## Results for crystals of space group R-3m: Fermi velocity and density of states near the Fermi level

For 18 crystals of space group R-3m, the table gives the Fermi velocity and density of states near the Fermi level as calculated with PW91. The calculations were run in FLEUR. Before these calculations, the structures had been relaxed with a different method, PBEsol. The mean atomic mass is taken from the formula of each crystal and does not come from the calculations.

| crystal | mean atomic mass (u) | mean Fermi velocity (×10⁵ m/s) | DOS within 0.2 eV of the Fermi level (states/eV per atom) |
|---|---|---|---|
| AgPt | 151.5 | 8.50 | 0.399 |
| ZnSnTe2 | 109.8 | 7.74 | 0.320 |
| NbAlC2 | 36.0 | 6.77 | 0.181 |
| VAlC2 | 25.5 | 5.24 | 0.250 |
| VMoC2 | 42.7 | 5.09 | 0.563 |
| TiSnC2 | 47.6 | 5.01 | 0.207 |
| NbRu | 97.0 | 4.34 | 1.243 |
| FePd | 81.1 | 3.98 | 0.826 |
| PdPt3 | 172.9 | 3.71 | 1.781 |
| FeNi | 57.3 | 3.55 | 0.885 |
| Fe2NiPt | 91.4 | 3.54 | 0.874 |
| CdAgO2 | 63.1 | 3.53 | 0.784 |
| NiPt | 126.9 | 3.44 | 1.402 |
| Fe2NiRu | 67.9 | 2.94 | 1.167 |
| Ni3Pd | 70.6 | 2.63 | 1.562 |
| Fe2CoNi | 57.3 | 2.43 | 1.264 |
| Fe2SeO | 51.7 | 2.32 | 0.851 |
| ErTlSe2 | 132.4 | 0.43 | 3.901 |

In this table, a higher density of states near the Fermi level mostly goes along with a lower Fermi velocity. One exception is PdPt3 compared with Fe2SeO: its density of states near the Fermi level is higher, 1.781 states/eV per atom against 0.851 states/eV per atom, but its Fermi velocity of 3.71 ×10⁵ m/s is higher than the 2.32 ×10⁵ m/s of Fe2SeO. Likewise, NbRu has a higher density of states near the Fermi level than CdAgO2 (1.243 states/eV per atom and 0.784 states/eV per atom), while its Fermi velocity is higher than that of CdAgO2 (4.34 ×10⁵ m/s and 3.53 ×10⁵ m/s). The two ends of the Fermi velocity column are AgPt, whose value of 8.50 ×10⁵ m/s is the highest, and ErTlSe2, whose value of 0.43 ×10⁵ m/s is the lowest.